# Computed values of band gaps for crystals of three elements

Calculations with r2SCAN+D3(BJ) in GPAW gave the band gaps of 11 crystals of three elements, which are collected in this table. All crystals were taken in structures that had already been relaxed with PBE. The mean atomic mass in the table was not a result of the calculations but followed from the formula.

| crystal | band gap (eV) | mean atomic mass (u) |
|---|---|---|
| MgAl2O4 (spinel) | 5.94 | 20.3 |
| AlGa3O6 (Cm) | 3.13 | 33.2 |
| Al2GaP3 (I-4m2) | 1.96 | 36.1 |
| InAlSb2 (P3m1) | 0.66 | 96.3 |
| ZnGeO3 (R-3) | 2.71 | 37.2 |
| SrCaF4 (P4/mmm) | 7.41 | 33.9 |
| Lu2CdS4 (spinel) | 1.58 | 84.4 |
| Cu9Ag3Sn4 (Pm) | 0.00 | 85.6 |
| Ga3AsP2 (Imm2) | 1.58 | 57.7 |
| InCuSe2 (R3m) | 0.00 | 84.1 |
| In4Sb3P (P-43m) | 0.00 | 106.9 |

Splitting the table into the 3 crystals that contain indium and the rest gave mean band gaps of 0.22 eV and 3.04 eV. Where the band gap was larger, the mean atomic mass was usually lower. One counterexample was InAlSb2, whose band gap of 0.66 eV was larger than that of InCuSe2, at 0.00 eV. Its mean atomic mass, 96.3 u, was nevertheless higher than the 84.1 u found for InCuSe2.